Below are 13 crystals that contain caesium with their shear modulus and density. Every value comes from a PBEsol calculation in Quantum ESPRESSO.

| crystal | shear modulus (GPa) | density (g/cm³) |
|---|---|---|
| CsSrH3 (cubic perovskite) | 15 | 3.36 |
| CsGeCl3 (R3m) | 10 | 3.51 |
| CsSnCl3 (cubic perovskite) | 10 | 3.53 |
| CsAsF6 (R-3m) | 5 | 3.67 |
| CsF (P6_3/mmc) | 5 | 3.99 |
| Cs2GeF6 (Fm-3m) | 7 | 4.20 |
| CsKSnF6 (P3m1) | 8 | 4.25 |
| CsRbF2 (P4/mmm) | 12 | 4.37 |
| CsRb2I3 (P-3m1) | 8 | 4.42 |
| Cs4I3Cl (Im-3m) | 8 | 4.55 |
| Cs4IBr3 (Im-3m) | 9 | 4.64 |
| Cs2IBrO6 (Cm) | 12 | 4.81 |
| CsKPt4Se6 (R3m) | 14 | 7.39 |

In this table, the density and the shear modulus show no clear relation. A mean shear modulus of 7 GPa holds for the 5 crystals that contain fluorine, against 11 GPa for the rest.